### A comparison of lattice parameter a, band gap, density and elastic constant C12 for crystals with the spinel structure

For this report, the lattice parameter a, band gap, density and elastic constant C12 of 14 crystals with the spinel structure were calculated with PBEsol using VASP 6.6.1, and the results are collected in the following table.

\begin{tabular}{lrrrr}
\hline
crystal & a (Å) & band gap (eV) & density (g/cm³) & C12 (GPa) \\
\hline
Mg2SiO4 & 8.08 & 4.9 & 3.5 & 113.04 \\
CaAl2S4 & 10.50 & 2.4 & 2.5 & 72.92 \\
La2CdS4 & 11.61 & 1.0 & 4.4 & 49.46 \\
Rb2MoO4 & 10.26 & 4.5 & 4.1 & 20.09 \\
Hf2SiN4 & 8.61 & 0.0 & 9.2 & 154.44 \\
Ga2CdS4 & 10.37 & 1.4 & 4.5 & 74.87 \\
Sc2ZnS4 & 10.40 & 0.4 & 3.3 & 65.96 \\
In2CdS4 & 10.86 & 1.2 & 4.9 & 64.67 \\
Al2NiO4 & 8.07 & 0.0 & 4.5 & 189.20 \\
Al2CdS4 & 10.25 & 2.5 & 3.6 & 75.39 \\
MgGa2O4 & 8.36 & 3.3 & 5.2 & 146.39 \\
Mg2SnO4 & 8.58 & 2.0 & 4.9 & 126.47 \\
Ag2WO4 & 9.27 & 1.4 & 7.7 & 84.55 \\
Ge2SiN4 & 8.07 & 1.6 & 5.8 & 170.81 \\
\hline
\end{tabular}

Crystals with a larger lattice parameter a tend to have a lower elastic constant C12, although this is a general tendency and not a strict rule. Not all crystals fit this pattern, as the case of CaAl2S4 and Rb2MoO4 shows: the lattice parameter a of CaAl2S4 is larger (10.50 Å against 10.26 Å), while its elastic constant C12 is higher (72.92 GPa against 20.09 GPa).

The crystals Mg2SiO4 and Al2NiO4 show that a similar lattice parameter a does not mean a similar elastic constant C12, since their lattice parameter a values are 8.08 Å and 8.07 Å but their elastic constant C12 values are 113.04 GPa and 189.20 GPa. At 189.20 GPa, the elastic constant C12 of Al2NiO4 is the highest in the table, whereas Rb2MoO4 has the lowest elastic constant C12, with 20.09 GPa. Among the 6 crystals that contain sulfur, the elastic constant C12 averages 67.21 GPa, whereas the other crystals average 125.62 GPa.